Calculations with LDA (VWN), carried out in FLEUR MaX-R8.1, give the densities of states near the Fermi level of the 13 crystals of two elements listed below. Structural relaxation had already been done with PBEsol, and the calculations use those structures. As for the mean atomic mass, it follows from the formula rather than from the calculations.

```
crystal     structure  DOS within 0.2 eV of the Fermi level (states/eV per atom)  mean atomic mass (u)
Cd2Au3           C2/m                                                      0.270                   163
LiAl            Fd-3m                                                      0.177                    17
WMo              Imma                                                      0.535                   140
CuRu2          I4/mcm                                                      1.094                    89
MoSi2          I4/mmm                                                      0.086                    51
CoNi          WC type                                                      1.048                    59
Al2Ni    antifluorite                                                      0.429                    38
V3Sn            Pm-3n                                                      1.507                    68
NbMo3          P4/mmm                                                      0.501                    95
PtGe      zinc blende                                                      0.425                   134
WSi2           I4/mmm                                                      0.086                    80
AlNi             R-3m                                                      0.388                    43
YZn5           P6/mmm                                                      0.320                    69
```

For V3Sn, the mean atomic mass is 68 u and the density of states near the Fermi level is 1.507 states/eV per atom. For YZn5, the mean atomic mass is nearly the same at 69 u, while the density of states near the Fermi level is clearly different at 0.320 states/eV per atom. As far as this table shows, the density of states near the Fermi level cannot be told from the mean atomic mass.